Here you will find 12 crystals that contain selenium, each with its effective hole mass and mean nearest-neighbour distance as calculated in VASP at the PBEsol level.

| crystal | hole mass (mₑ) | mean nearest-neighbour distance (Å) |
|---|---|---|
| Cd5HgSeS5 (P3m1) | 0.23 | 2.5393 |
| Zn4Cd6TeSe3S6 (P1) | 0.23 | 2.4381 |
| In2HgSe4 (I-4) | 0.15 | 2.6149 |
| AlCuSe2 (I-42d) | 0.31 | 2.3982 |
| Ba3SeS2 (P-6m2) | 1.76 | 3.1794 |
| Ga4Te2SeS3 (Cm) | 0.50 | 2.3634 |
| Si2Se3S (C2) | 0.90 | 2.2200 |
| LaAlSe3 (P6_3/mmc) | 0.48 | 2.5700 |
| Zn2Cd2TeSe2S (R3m) | 0.17 | 2.4894 |
| Ge4PbTe2Se3 (R3m) | 0.12 | 2.8054 |
| Ge3TeSeS (Cm) | 0.09 | 2.6124 |
| Ca2YInSe5 (Cmc2_1) | 0.71 | 2.7466 |

No clear link between the mean nearest-neighbour distance and the effective hole mass shows up in these results. Of all the crystals listed, Ba3SeS2 comes out with the largest mean nearest-neighbour distance (3.1794 Å), while Si2Se3S has the smallest (2.2200 Å).